# Calculated lattice parameter b, mean nearest-neighbour distance and density: crystals of space group Imm2 that contain bromine

Calculations with PBEsol in Quantum ESPRESSO 7.5 gave lattice parameter b, mean nearest-neighbour distance and density for 7 crystals of space group Imm2 that contain bromine. The table collects the results.

```
crystal      b (Å)  mean nearest-neighbour distance (Å)  density (g/cm³)
CsRbPbI5Br    8.04                                3.149              5.0
CsRbSnI5Br    8.11                                3.069              4.7
CsRbGeI5Br    7.86                                2.961              4.8
CsRbSiI5Br    7.93                                2.890              4.6
Cs2TiBr2Cl4  10.41                                2.666              3.7
Rb2TiBr2Cl4  10.04                                2.644              3.4
K2TiBr2Cl4    9.75                                2.624              2.9
```

- The lattice parameter b ranges from 7.86 Å for CsRbGeI5Br to 10.41 Å for Cs2TiBr2Cl4.
- A larger lattice parameter b mostly goes with a lower density. This is a tendency, not a strict rule.
- The tendency fails for Cs2TiBr2Cl4 and K2TiBr2Cl4. The lattice parameter b is 10.41 Å for Cs2TiBr2Cl4 and 9.75 Å for K2TiBr2Cl4. The density is 3.7 g/cm³ for Cs2TiBr2Cl4 and 2.9 g/cm³ for K2TiBr2Cl4, so that of Cs2TiBr2Cl4 is higher.
- Averaged over the 3 crystals that contain chlorine, the lattice parameter b is 10.07 Å. Averaged over the others, it is 7.98 Å.
- The series K2TiBr2Cl4 9.75 Å, Rb2TiBr2Cl4 10.04 Å, Cs2TiBr2Cl4 10.41 Å differs in one element only, taken from one group. Each step down raises the lattice parameter b.